A table of 13 crystals of space group I-4m2 is given below, with the density and effective electron mass of each. These quantities were computed with PBEsol+D3, and SIESTA was used for the calculations.

| crystal | density (g/cm³) | electron mass (mₑ) |
|---|---|---|
| Mg3Te2S | 3.5 | 0.22 |
| Al2GaAs3 | 4.2 | 0.10 |
| Si4SnC5 | 4.2 | 0.29 |
| Zn3SeS2 | 4.8 | 0.16 |
| Mg2HgSe2S | 4.8 | 0.14 |
| Mg2HgTe2Se | 5.2 | 0.10 |
| Cd3SeS2 | 5.4 | 0.10 |
| Cd2PbS3 | 5.4 | 0.28 |
| Zn3Te2S | 5.6 | 0.12 |
| Cd5TeSe2S2 | 5.7 | 0.08 |
| Cd3Te2S | 5.9 | 0.07 |
| Zn2HgSe2S | 6.3 | 0.07 |
| Zn2HgTe2Se | 6.5 | 0.04 |

It can be seen that density and effective electron mass mostly run in opposite directions: the crystals with a higher density usually have a smaller effective electron mass. Not all crystals follow the trend, as Cd2PbS3 and Al2GaAs3 show. The density is higher for Cd2PbS3 (5.4 g/cm³ versus 4.2 g/cm³), but the effective electron mass of Cd2PbS3, 0.28 mₑ, is larger than that of Al2GaAs3, 0.10 mₑ.